Here we look at 9 crystals of space group Pmm2. For each of them the table gives the longitudinal speed of sound, maximum zone-centre phonon frequency without LO shift and bulk modulus, calculated with PET-OMat-S in UPET.

```
crystal,longitudinal speed of sound (km/s),"max. phonon at Γ, no LO shift (cm⁻¹)",bulk modulus (GPa)
TiNb3N4,8.215,665,299.1
Zr2HfTiN4,6.968,652,230.6
TiNi3Ru3W,5.912,246,238.9
Mn2CoNi4Pt,5.194,269,162.8
PtIrW2,5.001,185,297.4
ScZrHf2,4.228,199,88.3
NbFePb2O6,3.393,777,54.9
Ag5PdSn2,3.304,150,80.1
TiGa2InSb4,3.277,236,41.0
```

- There is a tendency in the table for the bulk modulus to be higher where the longitudinal speed of sound is higher.
- Zr2HfTiN4 and PtIrW2 are one example that goes against this tendency. Zr2HfTiN4 has the higher longitudinal speed of sound (6.968 km/s against 5.001 km/s), but its bulk modulus is lower: 230.6 GPa against 297.4 GPa.
- Among the crystals in the table, TiNb3N4 has the highest bulk modulus (299.1 GPa), and TiGa2InSb4 has the lowest bulk modulus (41.0 GPa).